# Computed density and mean nearest-neighbour distance of selected crystals of space group Pnma

The density and mean nearest-neighbour distance of 14 crystals of space group Pnma were obtained from MACE-MPA-0 calculations performed with MACE and are collected in the table. The mean atomic mass was determined from the formula of each crystal, not from the calculations.

| crystal | mean atomic mass (u) | density (g/cm³) | mean nearest-neighbour distance (Å) |
|---|---|---|---|
| CaSiO3 | 23.2 | 4.1 | 1.9271 |
| YAlO3 | 32.8 | 5.2 | 1.9923 |
| ZnSnO3 | 46.4 | 6.7 | 2.0446 |
| CuAsS | 56.8 | 4.7 | 2.3068 |
| MnCoSi | 47.3 | 6.6 | 2.3367 |
| VAs | 62.9 | 6.9 | 2.4372 |
| ZrP2 | 51.1 | 5.2 | 2.5812 |
| BaF2 | 58.4 | 5.2 | 2.6671 |
| LaLuS3 | 82.0 | 5.6 | 2.6817 |
| ZrGe | 81.9 | 7.2 | 2.6993 |
| KNaSe | 47.0 | 2.7 | 3.0758 |
| K2Te | 68.6 | 2.8 | 3.5051 |
| Rb2Te | 99.5 | 3.5 | 3.6441 |
| Cs2Te | 131.1 | 4.1 | 3.8019 |

Crystals with a higher mean atomic mass tend to have a larger mean nearest-neighbour distance as well. Not every pair fits. For VAs the mean atomic mass is 62.9 u and the mean nearest-neighbour distance is 2.4372 Å. For KNaSe they are 47.0 u and 3.0758 Å. The mean nearest-neighbour distance of VAs is smaller, although its mean atomic mass is higher. Descending one group in the series K2Te 3.5051 Å, Rb2Te 3.6441 Å, Cs2Te 3.8019 Å, with all other elements unchanged, leads to a higher mean nearest-neighbour distance at each step. Although ZnSnO3 and KNaSe have almost equal mean atomic masses (46.4 u and 47.0 u), a clear difference in the mean nearest-neighbour distance is found, with 2.0446 Å against 3.0758 Å. The mean nearest-neighbour distance ranges from 1.9271 Å for CaSiO3 to 3.8019 Å for Cs2Te.